## Outward shift of the neighbours and gap between filled and empty levels for a set of point defects in crystals that contain oxygen: calculated values

For 12 point defects in crystals that contain oxygen, the outward shift of the neighbours and gap between filled and empty levels were calculated with WC using SIESTA 5.4.2. The results are collected in the following table.

| crystal | crystal structure | defect | mean outward shift of neighbours (Å) | gap between filled and empty levels (eV) |
|---|---|---|---|---|
| Ba2SrP2O8 | R-3m | Sr-on-Ba antisite, cell of 26 atoms | -0.030 | 5.441 |
| LiO | P-62m | Li vacancy (site 1 of 2), cell of 35 atoms | 0.068 | 0.000 |
| LaNbO4 | I4_1/a | La vacancy, cell of 23 atoms | 0.201 | 0.000 |
| Hf3GeO8 | P-43m | Hf vacancy, cell of 23 atoms | 0.128 | 0.000 |
| Li2O | antifluorite | Li vacancy, cell of 23 atoms | 0.091 | 0.000 |
| AlHO2 | – | O vacancy (4-fold site), sheet, cell of 31 atoms | -0.041 | 2.895 |
| AlGa2InO6 | Cm | O vacancy (next to 1 Al and 2 Ga), cell of 29 atoms | -0.092 | 1.530 |
| MgZn2O3 | C2/m | Zn vacancy (site 2 of 2), cell of 23 atoms | 0.117 | 0.000 |
| TiSiO4 | Pnc2 | O vacancy (next to 1 Si and 2 Ti), cell of 23 atoms | -0.052 | 0.846 |
| Ti3PbO8 | Cmmm | O vacancy (next to 1 O, 1 Pb and 2 Ti), cell of 23 atoms | -0.180 | 1.304 |
| InGaZnO4 | R3m | Ga vacancy, cell of 27 atoms | 0.144 | 0.000 |
| GaCuO2 | P6_3/mmc | Cu vacancy, −1% biaxial strain in the (0001) plane, cell of 31 atoms | 0.027 | 0.000 |

A larger outward shift of the neighbours mostly goes together with a smaller gap between filled and empty levels in this table. The tendency does not hold for the Sr-on-Ba antisite in Ba2SrP2O8 and the O vacancy in Ti3PbO8: with -0.030 Å the outward shift of the neighbours of the Sr-on-Ba antisite in Ba2SrP2O8 is larger than the -0.180 Å of the O vacancy in Ti3PbO8, while the gap between filled and empty levels of the Sr-on-Ba antisite in Ba2SrP2O8, 5.441 eV, is larger than that of the O vacancy in Ti3PbO8, 1.304 eV. The outward shift of the neighbours ranges from -0.180 Å for the O vacancy in Ti3PbO8 to 0.201 Å for the La vacancy in LaNbO4.